A table of density, band gap and mean nearest-neighbour distance for crystals of space group P-4m2 that contain tellurium

GPAW 26.7.0 calculations at the PBE+D3(BJ) level supplied the density, band gap and mean nearest-neighbour distance of the 11 crystals of space group P-4m2 that contain tellurium collected here. The mean atomic mass column is read off the formula, not computed in the runs.

| crystal | mean atomic mass (u) | density (g/cm³) | band gap (eV) | mean nearest-neighbour distance (Å) |
|---|---|---|---|---|
| Pb2TeSe | 155.24 | 5.9 | 0.283 | 3.005 |
| Hg2TeSe | 151.94 | 7.8 | 0.000 | 2.731 |
| CuBiTe2 | 131.93 | 7.5 | 0.000 | 2.930 |
| InCuTe2 | 108.39 | 6.7 | 0.000 | 2.796 |
| Cd2TeSe | 107.85 | 5.7 | 0.511 | 2.699 |
| YCuTe2 | 101.91 | 6.7 | 0.000 | 2.882 |
| MgCdTe2 | 97.98 | 4.9 | 1.564 | 2.782 |
| Cd2TeS | 96.12 | 5.4 | 0.543 | 2.623 |
| Zn2TeSe | 84.33 | 5.5 | 1.019 | 2.513 |
| Zn2TeS | 72.60 | 5.1 | 1.003 | 2.432 |
| Mg2TeSe | 63.80 | 3.6 | 2.053 | 2.629 |

Down a group, the band gap declines at each step in this series: Zn2TeSe 1.019 eV, Cd2TeSe 0.511 eV, Hg2TeSe 0.000 eV. As a rule, though not without exceptions, the density is lower where the band gap is larger. Zn2TeSe and Cd2TeS do not fit the pattern. The band gap of Zn2TeSe, 1.019 eV, is larger than that of Cd2TeS, 0.543 eV, but its density is higher: 5.5 g/cm³ versus 5.4 g/cm³. The 3 crystals that contain copper have a mean band gap of 0.000 eV, against 0.872 eV for the rest.